# Nickel-doped crystals: distance to the site's neighbours and change in volume per atom

Below are the distance to the site's neighbours and change in volume per atom of 16 nickel-doped crystals. All values were calculated with SevenNet-0 in SevenNet.

\begin{tabular}{lrrrr}
\hline
crystal & crystal structure & defect & mean distance to neighbours (Å) & change in volume (\%) \\
\hline
Hf2Cu & I4/mmm & Ni-doped, −0.8\% biaxial strain in the (001) plane, cell of 27 atoms & 2.917 & -0.2 \\
YPt3 & Cu3Au type & Ni-doped, cell of 32 atoms & 2.882 & -0.6 \\
Zr3TiPt4Si4 & Pm & Ni-doped, cell of 24 atoms & 2.785 & -1.1 \\
Co & Fd-3m & Ni-doped, cell of 24 atoms & 2.725 & -0.1 \\
Pt5Rh3 & I4/mmm & Ni-doped, cell of 32 atoms & 2.725 & -0.9 \\
Al5CuWMo & P4/mmm & Ni-doped, cell of 32 atoms & 2.716 & -0.3 \\
Zr5CuPb3 & P6\_3/mcm & Ni-doped, cell of 36 atoms & 2.715 & -0.1 \\
MgCuAs & P4/nmm & Ni-doped, cell of 24 atoms & 2.711 & -1.0 \\
FePd & R-3m & Ni-doped, cell of 32 atoms & 2.639 & -1.4 \\
ZnBe4Pd & F-43m & Ni-doped, cell of 24 atoms & 2.518 & -2.1 \\
GaFeCo2 & Heusler & Ni-doped, cell of 32 atoms & 2.489 & 0.1 \\
PdPtSi & half-Heusler & Ni-doped, cell of 24 atoms & 2.396 & -1.1 \\
InCuSe2 & I-42d & Ni-doped, cell of 32 atoms & 2.372 & -0.4 \\
AlGaSbP & Cm & Ni-doped, −1.5\% biaxial strain in the (10-10) plane, cell of 36 atoms & 2.326 & -1.2 \\
MgZn4O5 & C2/m & Ni-doped, cell of 30 atoms & 2.144 & -0.6 \\
BiFeO3 & R3c & Ni-doped, cell of 30 atoms & 2.124 & -0.1 \\
\hline
\end{tabular}

In this table, the change in volume per atom and the distance to the site's neighbours show no clear relation. The largest change in volume per atom belongs to Ni-doped GaFeCo2, at 0.1 %, while Ni-doped ZnBe4Pd has the smallest, at -2.1 %.